For 6 crystals of the NiAs type, the longitudinal speed of sound, density, Young's modulus and lattice parameter c were calculated with SevenNet-l3i5 in SevenNet 0.13.0. The values are collected in the following table.

| crystal | longitudinal speed of sound (km/s) | density (g/cm³) | Young's modulus (GPa) | c (Å) |
|---|---|---|---|---|
| InP | 3.929 | 5.57 | 39 | 6.60 |
| SiSn | 3.555 | 5.28 | 34 | 6.96 |
| CoAs | 5.464 | 8.05 | 155 | 5.04 |
| ScN | 9.092 | 4.15 | 282 | 5.53 |
| TaAs | 4.779 | 12.10 | 202 | 7.02 |
| CuIr | 4.639 | 15.57 | 199 | 8.66 |

The Young's modulus and the longitudinal speed of sound tend to rise together: where the Young's modulus is higher, the longitudinal speed of sound is mostly higher too. The trend does not hold for TaAs and CoAs. Although the Young's modulus of TaAs is higher, at 202 GPa compared with 155 GPa, its longitudinal speed of sound is lower: 4.779 km/s against 5.464 km/s. With 282 GPa, the Young's modulus of ScN is the highest in the table. That of SiSn, 34 GPa, is the lowest.